Mean nearest-neighbour distance and band gap of crystals that contain bismuth: calculated values

The following table holds the mean nearest-neighbour distance and band gap of 9 crystals that contain bismuth. The values come from calculations in VASP 6.6.1 with optB88-vdW. The column of mean atomic mass is derived from the formula alone.

```
crystal     structure  mean nearest-neighbour distance (Å)  band gap (eV)  mean atomic mass (u)
Si2Bi2O7        Fd-3m                               1.9510          2.816                    53
ScBi        rock salt                               3.0068          0.000                   127
NiBi        NiAs type                               2.6917          0.000                   134
Ge2Bi2O7        Fd-3m                               2.0379          2.137                    61
Pb2Bi2O7        Fd-3m                               2.2512          1.642                    86
GeBi3SbSe7       P3m1                               2.8868          0.238                   115
Ba2AgAuBi2      P-3m1                               3.1437          0.000                   166
Sn2Bi2O7        Fd-3m                               2.1519          2.759                    70
SnBiBr           P3m1                               3.0912          0.000                   136
```

Of all entries, Ba2AgAuBi2 has the largest mean nearest-neighbour distance (3.1437 Å) and Si2Bi2O7 the smallest mean nearest-neighbour distance (1.9510 Å). Across the table, the mean atomic mass mostly increases with the mean nearest-neighbour distance. ScBi and NiBi depart from this tendency. The mean nearest-neighbour distance of ScBi is larger (3.0068 Å against 2.6917 Å), but its mean atomic mass is lower (127 u against 134 u). Replacing one element by the next one down its group gives the series Si2Bi2O7 1.9510 Å, Ge2Bi2O7 2.0379 Å, Sn2Bi2O7 2.1519 Å, Pb2Bi2O7 2.2512 Å. The mean nearest-neighbour distance increases at each step.